The gap between filled and empty levels and defect formation energy shown in the table for 7 point defects in crystals that contain selenium are not measured but computed, using PBEsol as implemented in GPAW 26.7.0.

```
crystal   crystal structure                                                                          defect  gap between filled and empty levels (eV)  defect formation energy (eV)
SnPb4Se5               R-3m                                      Se vacancy (site 1 of 3), cell of 29 atoms                                      0.00                          2.15
Zn2TeSe                  Cm  Se-on-Te antisite, −1.5% biaxial strain in the (11-20) plane, cell of 32 atoms                                      0.55                         -0.66
PbBi2Se4                  –                                             Bi vacancy, sheet, cell of 27 atoms                                      0.00                          2.56
Ge5SnSe6                 Pm                                      Ge vacancy (site 3 of 3), cell of 23 atoms                                      0.00                          0.55
Zn2SeS                P-4m2                                              Se-on-S antisite, cell of 32 atoms                                      1.54                          0.31
Ge3TeSeS                 Cm                                             Se-on-Te antisite, cell of 24 atoms                                      0.27                         -0.30
Pb3SeS2               P-3m1                                                O interstitial, cell of 37 atoms                                      0.08                         -0.36
```

A general trend links the two properties, in that a larger gap between filled and empty levels usually comes with a lower defect formation energy. The Se-on-S antisite in Zn2SeS and the O interstitial in Pb3SeS2 run against this tendency. The Se-on-S antisite in Zn2SeS has the larger gap between filled and empty levels (1.54 eV against 0.08 eV), while its defect formation energy of 0.31 eV is higher than the -0.36 eV of the O interstitial in Pb3SeS2. Averaged over the 3 crystals that contain lead, the gap between filled and empty levels comes to 0.03 eV. The remaining crystals give a mean of 0.59 eV. These are neutral defects, and their energies are stated for the exchange of atoms with the pure elements.